### Crystals that contain ruthenium: basal-plane product of resistivity and mean free path and minimum optical phonon frequency

Here are basal-plane product of resistivity and mean free path and minimum optical phonon frequency for 18 crystals that contain ruthenium. The calculations used PBEsol and were carried out in the unnamed plane-wave code.

```
crystal    structure  basal-plane product of resistivity and mean free path (×10⁻¹⁶ Ω m²)  min. optical phonon at Γ (cm⁻¹)
Al2CoRu       P4/mmm                                                                  9.4                              183
NiRuSi2         P4mm                                                                 21.3                              162
Al3CoNiRu       P4mm                                                                 12.9                              140
TaAlNiRu        P4mm                                                                  8.3                              134
Al2CuRu3       P-3m1                                                                  7.2                              132
CoRuSi2       P4/mmm                                                                  9.8                              132
TaAlRhRu        P4mm                                                                 10.8                              128
TiTaAlRu        P4mm                                                                  7.0                              126
PdRuO2          R-3m                                                                  6.0                              123
Al3NiRhRu       P4mm                                                                 13.8                              122
AgRu3         P4/mmm                                                                  4.1                              113
TiTaRhRu        P4mm                                                                  9.0                              104
AuRu         WC type                                                                  6.2                              103
NbAl2Ru3      P4/mmm                                                                 13.8                               99
NiRuGe        P4/nmm                                                                  9.1                               93
Ta3AlRu2      P4/mmm                                                                  9.6                               73
ZrTaNbRu3       P4mm                                                                 10.3                               72
Ta2RuN3        P-62m                                                                 19.5                               68
```

The minimum optical phonon frequency ranges from 68 cm⁻¹ for Ta2RuN3 to 183 cm⁻¹ for Al2CoRu. Sorting by minimum optical phonon frequency gives no clear order in basal-plane product of resistivity and mean free path.

Not every crystal listed here is known to be synthesizable. Some are hypothetical.